For 10 crystals with the cubic perovskite structure I calculated the elastic constant C44, Poisson's ratio and elastic constant C12 with PET-OMat-S in UPET. The results are in the table that follows.

| crystal | C44 (GPa) | Poisson's ratio | C12 (GPa) |
|---|---|---|---|
| CsPbBr3 | 4.27 | 0.3112 | 6 |
| CsSnCl3 | 5.37 | 0.3157 | 9 |
| KGeI3 | 8.16 | 0.2872 | 11 |
| RbHgBr3 | 6.10 | 0.3449 | 15 |
| CsHgCl3 | 9.31 | 0.3256 | 18 |
| CsCuCl3 | 22.83 | 0.2830 | 27 |
| CsBiO3 | 52.24 | 0.2127 | 36 |
| KCuH3 | 56.95 | 0.2094 | 40 |
| SrCuH3 | 48.56 | 0.2430 | 45 |
| SrSnO3 | 79.33 | 0.2466 | 76 |

The data show an inverse link between elastic constant C44 and Poisson's ratio, although some crystals may not follow it. Not every crystal fits. Compared with CsPbBr3, RbHgBr3 has a higher elastic constant C44 (6.10 GPa versus 4.27 GPa) but a higher Poisson's ratio (0.3449 versus 0.3112).

Crystals that contain copper (3 of them) average 0.2451 in Poisson's ratio, while the remaining ones average 0.2920. Of all entries, RbHgBr3 shows the highest Poisson's ratio (0.3449), while KCuH3 shows the lowest Poisson's ratio (0.2094).